### Properties of films that contain aluminium: surface energy and mean nearest-neighbour distance

Calculations with PBEsol in GPAW 26.7.0 supplied the surface energy and mean nearest-neighbour distance shown below for 8 films that contain aluminium.

| crystal | crystal structure | film | surface energy (J/m²) | mean nearest-neighbour distance (Å) |
|---|---|---|---|---|
| SrAlGaSe4(100) | P4/nbm | 11.5 Å | 0.263 | 2.5196 |
| AlPb(100) | C2/m | 10.6 Å | 0.557 | 2.9784 |
| AlIn4SbP4(100) | I-4 | 14.0 Å | 0.830 | 2.4914 |
| AlGa4As5(100) | I-4 | 9.0 Å | 0.972 | 2.5066 |
| Al3Cu2(0001) | P-3m1 | 5.0 Å | 1.306 | 2.4959 |
| Sc2Al(10-10) | P6_3/mmc | 8.4 Å | 1.581 | 2.8332 |
| Al2CoNi(110) | P4/mmm | 4.0 Å | 2.164 | 2.4605 |
| Nb2Al(11-20) | P6_3/mmc | 7.0 Å | 2.235 | 2.7018 |

Of the crystals listed, Nb2Al(11-20) has the highest surface energy, at 2.235 J/m², and SrAlGaSe4(100) the lowest, at 0.263 J/m². No consistent connection between the mean nearest-neighbour distance and the surface energy can be seen among these crystals.